Effective electron mass and minimum direct gap of crystals of three elements

The table lists effective electron mass and minimum direct gap for 10 crystals of three elements. All values were calculated with revPBE+D3(BJ) in GPAW 26.7.0.

<table>
<tr><th>crystal</th><th>structure</th><th>electron mass (mₑ)</th><th>minimum direct gap (eV)</th></tr>
<tr><td>In4SeS3</td><td>P3m1</td><td>0.126</td><td>0.75</td></tr>
<tr><td>BeHgS2</td><td>P-4m2</td><td>0.184</td><td>1.27</td></tr>
<tr><td>Al2GaAs3</td><td>P3m1</td><td>0.094</td><td>1.33</td></tr>
<tr><td>Zn4SeS3</td><td>P-43m</td><td>0.170</td><td>2.04</td></tr>
<tr><td>Al4Se3S</td><td>P3m1</td><td>0.785</td><td>2.29</td></tr>
<tr><td>Al2GaP3</td><td>P3m1</td><td>0.343</td><td>2.31</td></tr>
<tr><td>Al2SeS</td><td>P-6m2</td><td>0.831</td><td>2.34</td></tr>
<tr><td>Be4SeS3</td><td>P-43m</td><td>0.341</td><td>2.60</td></tr>
<tr><td>RbLuS2</td><td>R-3m</td><td>0.501</td><td>3.12</td></tr>
<tr><td>Cs2IF</td><td>R-3m</td><td>0.414</td><td>3.84</td></tr>
</table>

The trend is positive. A larger effective electron mass usually comes with a larger minimum direct gap. Not every pair fits. For Al4Se3S, the effective electron mass is 0.785 mₑ, larger than the 0.341 mₑ of Be4SeS3. Its minimum direct gap of 2.29 eV is smaller than the 2.60 eV of Be4SeS3. No crystal here exceeds Al2SeS in effective electron mass, at 0.831 mₑ. None falls below Al2GaAs3, at 0.094 mₑ. Mean effective electron mass: 0.513 mₑ for the 4 crystals that contain aluminium, 0.289 mₑ for all others.